The calculations used r2SCAN as implemented in the unnamed plane-wave code. They were carried out for 13 crystals of space group P6/mmm. The table gives the resulting volume per atom and density. The column of mean atomic mass was not calculated. It is derived from each formula.

| crystal | volume per atom (Å³) | density (g/cm³) | mean atomic mass (u) |
|---|---|---|---|
| La | 37.4 | 6.2 | 138.91 |
| Ni | 10.7 | 9.1 | 58.69 |
| Pb | 32.0 | 10.7 | 207.20 |
| FeGe | 14.8 | 7.2 | 64.24 |
| Ge | 18.8 | 6.4 | 72.63 |
| MgB2 | 9.6 | 2.7 | 15.31 |
| TaAs | 20.0 | 10.6 | 127.94 |
| Si2F | 13.7 | 3.0 | 25.06 |
| Fe | 12.3 | 7.6 | 55.84 |
| Nb | 18.4 | 8.4 | 92.91 |
| BaAu2H2 | 16.9 | 10.5 | 106.66 |
| Os | 14.4 | 21.9 | 190.23 |
| Bi | 31.5 | 11.0 | 208.98 |

The volume per atom and the mean atomic mass tend to rise together. This holds for most, though not necessarily all, entries. Ge does not fit this pattern when set beside Os. Its volume per atom is larger, 18.8 Å³ against 14.4 Å³. Its mean atomic mass is lower, 72.63 u against 190.23 u. The largest volume per atom in the table belongs to La, with 37.4 Å³. The smallest belongs to MgB2, with 9.6 Å³.